### Crystals that contain yttrium compared by formation energy and volume per atom

The rows hold 15 crystals that contain yttrium. Their formation energy and volume per atom are calculated values, obtained with PBE in VASP 6.6.1. Mean atomic masses follow from the formulas. They are not results of the calculations.

```
crystal      structure  mean atomic mass (u)  formation energy (eV/atom)  volume per atom (Å³)
GdYO3             P3m1                  58.8                       -3.49                 14.11
GdYIn2O6            Cm                  57.2                       -2.47                 14.75
Y2Si3N4O3      P-42_1m                  30.5                       -2.10                 12.01
Y2Sc5N7           R-3m                  35.8                       -1.82                 12.43
YRu2P2          I4/mmm                  70.6                       -1.04                 15.73
Y4Ga6CoPt6       Im-3m                 117.8                       -0.92                 17.97
YZnCuP2           P3m1                  56.0                       -0.79                 17.94
YAlBN3            P3m1                  28.1                       -0.70                 11.42
Y6Al4Ni12Pt      Im-3m                  67.0                       -0.61                 16.00
Y3Ag3Si2Pb         P-6                  94.9                       -0.52                 21.70
Y12Ni6Pb          Im-3                  85.6                       -0.39                 24.34
LuYSn6          P4/mmm                 122.0                       -0.38                 26.07
LiY2Zn8In         Pmmm                  68.6                       -0.27                 18.63
Sm2Y2ZrFe25       Cmmm                  65.5                       -0.03                 14.15
YCr4Fe8         I4/mmm                  57.2                        0.00                 12.44
```

Sort the rows by volume per atom, and the mean atomic mass mostly rises along with it. One exception is YZnCuP2. Its volume per atom is larger than that of Sm2Y2ZrFe25, 17.94 Å³ against 14.15 Å³. Yet its mean atomic mass is lower, 56.0 u against 65.5 u. Y4Ga6CoPt6 and YZnCuP2 match in volume per atom (17.97 Å³, 17.94 Å³) but not in mean atomic mass (117.8 u, 56.0 u).

PBE usually gives volumes slightly larger than measured. Densities are therefore slightly too low.